## Crystals of space group P-6m2: mean nearest-neighbour distance and formation energy

I calculated the mean nearest-neighbour distance and formation energy of 13 crystals of space group P-6m2 with rVV10, using the unnamed code, and the table lists the results. Of the quantities listed, only the mean atomic mass is not a calculated value, because it is given by the formula.

```
crystal    mean nearest-neighbour distance (Å)  mean atomic mass (u)  formation energy (eV/atom)
TiMo3S8                                   2.44                 49.35                      -1.040
NbWS4                                     2.47                 67.50                      -1.018
CrMoS4                                    2.38                 46.03                      -0.852
Al3BN4                                    1.75                 18.47                      -0.716
NbWMo2Se8                                 2.59                 91.70                      -0.603
BePbS2                                    2.37                 70.08                      -0.592
MgGeSe2                                   2.59                 63.72                      -0.523
PbBiAsI2                                  3.12                148.98                      -0.263
ReSeS                                     2.49                 99.08                      -0.182
NbW2MoTe8                                 2.79                131.44                      -0.118
ReMoTe4                                   2.75                132.09                       0.050
YAl2B3N6                                  1.78                 21.61                       0.266
GeSiC2                                    1.84                 31.18                       0.521
```

On the whole, the mean nearest-neighbour distance is larger where the mean atomic mass is higher. The tendency does not hold for BePbS2 and TiMo3S8: with 70.08 u the mean atomic mass of BePbS2 is higher than the 49.35 u of TiMo3S8, while the mean nearest-neighbour distance of BePbS2, 2.37 Å, is smaller than that of TiMo3S8, 2.44 Å. No crystal here exceeds the mean nearest-neighbour distance of PbBiAsI2, which is 3.12 Å, and none falls below that of Al3BN4, which is 1.75 Å.